The values in this table are calculated mean nearest-neighbour distance, density of states near the Fermi level and density for 9 crystals of space group R3m, obtained with PBEsol as implemented in VASP 6.6.1.

```json
[
  {"crystal": "MgCd2CuO4", "mean nearest-neighbour distance (Å)": 2.02, "DOS within 0.2 eV of the Fermi level (states/eV per atom)": 0.44, "density (g/cm³)": 5.69},
  {"crystal": "Si7Sn3", "mean nearest-neighbour distance (Å)": 2.46, "DOS within 0.2 eV of the Fermi level (states/eV per atom)": 0.07, "density (g/cm³)": 3.82},
  {"crystal": "B4SbAs5", "mean nearest-neighbour distance (Å)": 2.11, "DOS within 0.2 eV of the Fermi level (states/eV per atom)": 0.11, "density (g/cm³)": 5.57},
  {"crystal": "Mg2Sn3O5", "mean nearest-neighbour distance (Å)": 2.09, "DOS within 0.2 eV of the Fermi level (states/eV per atom)": 0.11, "density (g/cm³)": 5.25},
  {"crystal": "Li2Ga2CdSn", "mean nearest-neighbour distance (Å)": 2.71, "DOS within 0.2 eV of the Fermi level (states/eV per atom)": 0.36, "density (g/cm³)": 5.19},
  {"crystal": "YGa3B3", "mean nearest-neighbour distance (Å)": 1.96, "DOS within 0.2 eV of the Fermi level (states/eV per atom)": 0.29, "density (g/cm³)": 4.67},
  {"crystal": "Co3NiRu3", "mean nearest-neighbour distance (Å)": 2.49, "DOS within 0.2 eV of the Fermi level (states/eV per atom)": 1.43, "density (g/cm³)": 10.78},
  {"crystal": "Ge2SnPb", "mean nearest-neighbour distance (Å)": 2.68, "DOS within 0.2 eV of the Fermi level (states/eV per atom)": 0.11, "density (g/cm³)": 6.51},
  {"crystal": "SbTe3", "mean nearest-neighbour distance (Å)": 3.09, "DOS within 0.2 eV of the Fermi level (states/eV per atom)": 0.64, "density (g/cm³)": 6.94}
]
```

A higher density is, as a rule, accompanied by a higher density of states near the Fermi level. Ge2SnPb and Li2Ga2CdSn go against this tendency. The density of Ge2SnPb is higher (6.51 g/cm³ against 5.19 g/cm³), yet its density of states near the Fermi level is lower: 0.11 states/eV per atom against 0.36 states/eV per atom.